Calculated density of states near the Fermi level and mean nearest-neighbour distance of films that contain nitrogen

The table covers 8 films that contain nitrogen. Its columns give the density of states near the Fermi level and mean nearest-neighbour distance, as calculated with r2SCAN in the unnamed code.

```
crystal        crystal structure    film  DOS within 0.2 eV of the Fermi level (states/eV per atom)  mean nearest-neighbour distance (Å)
Ta2WCN2(010)                Amm2  17.5 Å                                                       0.24                               2.1780
TaMoCN(11-20)               P3m1   7.3 Å                                                       0.35                               2.0804
TiN(001)               rock salt   6.3 Å                                                       0.39                               2.0540
Hf3CN2(001)                 Immm   9.6 Å                                                       0.41                               2.2098
Hf3N2(11-20)                R-3m   9.6 Å                                                       0.44                               2.1684
NbMoN2(11-20)               P3m1   4.4 Å                                                       0.53                               2.0572
MoN(11-20)               WC type   7.1 Å                                                       0.60                               2.1159
Ta2Mo2CN(100)              I-4m2   4.3 Å                                                       0.66                               2.1103
```

These crystals show no clear trend in the density of states near the Fermi level with the mean nearest-neighbour distance.